The maximum gap near the Fermi level and substitution energy of gallium-doped crystals

Calculations with PBEsol in GPAW 26.7.0 gave the maximum gap near the Fermi level and substitution energy of 9 gallium-doped crystals, which are collected in the table below.

```
crystal    crystal structure                                                                defect  max. gap near the Fermi level (eV)  substitution energy (eV)
MgPbSeS                  R3m                                            Ga-doped, cell of 28 atoms                                 0.4                      0.70
InAlSb2                P-4m2  Ga-doped, −2.25% biaxial strain in the (001) plane, cell of 32 atoms                                 0.4                      0.02
Si4Ge5Sn                  Cm                                            Ga-doped, cell of 30 atoms                                 0.3                      0.00
AlSb             zinc blende                                            Ga-doped, cell of 32 atoms                                 1.0                      0.00
ZnCd3Te4               P-43m                                            Ga-doped, cell of 32 atoms                                 0.5                      0.82
Cd3HgSeS3                R3m                                            Ga-doped, cell of 32 atoms                                 0.2                     -0.33
Al2SbAs                 C222                                            Ga-doped, cell of 24 atoms                                 1.0                      0.13
AlInAs2                P-4m2                                            Ga-doped, cell of 32 atoms                                 0.7                     -0.20
SiGe             zinc blende                                            Ga-doped, cell of 32 atoms                                 0.4                      0.15
```

Knowing the substitution energy of a crystal in this table gave little indication of its maximum gap near the Fermi level. Only neutral defects were considered, and the reference for exchanged atoms was the pure elements.